**Table: minimum direct gaps of crystals of space group Pa-3**

This table collects calculated minimum direct gaps for 8 crystals of space group Pa-3. The calculations used PBE and were carried out in FLEUR. The crystal structures were relaxed with PBEsol before these calculations. The column for mean atomic mass is derived from the formula of each crystal and involves no calculation.

| crystal | mean atomic mass (u) | minimum direct gap (eV) |
|---|---|---|
| CuBr | 72 | 0.19 |
| FeS2 | 40 | 0.38 |
| RuSe2 | 86 | 0.57 |
| RuS2 | 55 | 0.78 |
| GeO2 | 35 | 1.19 |
| InHO2 | 37 | 1.83 |
| SiO2 | 20 | 4.39 |
| MgF2 | 21 | 7.05 |

Of the crystals in the table, MgF2 has the largest minimum direct gap, at 7.05 eV, and CuBr has the smallest minimum direct gap, at 0.19 eV. The minimum direct gap mostly decreases as the mean atomic mass increases, with some exceptions. One exception is RuSe2 compared with CuBr. Its mean atomic mass of 86 u exceeds the 72 u of CuBr, while its minimum direct gap of 0.57 eV is larger than the 0.19 eV of CuBr.